Calculations with r2SCAN, carried out in the unnamed code, provide the gap between filled and empty levels and outward shift of the neighbours of the 9 tantalum vacancies in crystals that contain oxygen listed in the table below.

```
crystal,crystal structure,defect,gap between filled and empty levels (eV),mean outward shift of neighbours (Å)
LaYTa2O8,C2,"Ta vacancy (site 1 of 2), cell of 23 atoms",0.936,-0.50
SrTa2O6,P4/mmm,"Ta vacancy, cell of 35 atoms",1.459,-0.28
KTaO3,cubic perovskite,"Ta vacancy, cell of 39 atoms",0.000,0.11
TaNbAl2O8,Pnc2,"Ta vacancy, cell of 47 atoms",0.832,0.14
LuScTa2O8,C2,"Ta vacancy (site 1 of 2), cell of 23 atoms",0.109,0.18
Ba2TaAlO6,P4/mmm,"Ta vacancy, cell of 39 atoms",0.000,0.24
LiTaO3,R3c,"Ta vacancy, cell of 39 atoms",0.000,0.24
ScHfTaO6,P4_2nm,"Ta vacancy, cell of 35 atoms",0.699,0.27
KLiTa2O6,R3,"Ta vacancy (site 1 of 2), cell of 29 atoms",1.409,0.37
```

Within this table, the gap between filled and empty levels and the outward shift of the neighbours show no clear relation to each other.